The bulk modulus and c-axis phonon-limited resistivity at 300 K given here for 8 crystals of space group R3m came from PBEsol calculations run in the unnamed code.

| crystal | bulk modulus (GPa) | c-axis phonon-limited resistivity at 300 K (μΩ cm) |
|---|---|---|
| AlInSbN | 70.74 | 57.9 |
| Ta2AlC | 206.33 | 56.6 |
| BaNiCu2 | 64.94 | 43.4 |
| ZrVC | 166.89 | 29.5 |
| ZrNbMoC2 | 233.21 | 24.7 |
| NbAlC | 191.46 | 24.1 |
| ZrVWC2 | 243.49 | 21.1 |
| HfVWC2 | 253.54 | 19.7 |

- Where the bulk modulus was higher, the c-axis phonon-limited resistivity at 300 K was mostly lower.
- An example that did not follow was Ta2AlC against ZrVC. The bulk modulus was 206.33 GPa for Ta2AlC and 166.89 GPa for ZrVC, yet the c-axis phonon-limited resistivity at 300 K of Ta2AlC (56.6 μΩ cm) was higher than that of ZrVC (29.5 μΩ cm).
- The 3 crystals that contain aluminium had a mean c-axis phonon-limited resistivity at 300 K of 46.2 μΩ cm, the others one of 27.7 μΩ cm.
- The c-axis phonon-limited resistivity at 300 K was highest for AlInSbN and lowest for HfVWC2, with values of 57.9 μΩ cm and 19.7 μΩ cm.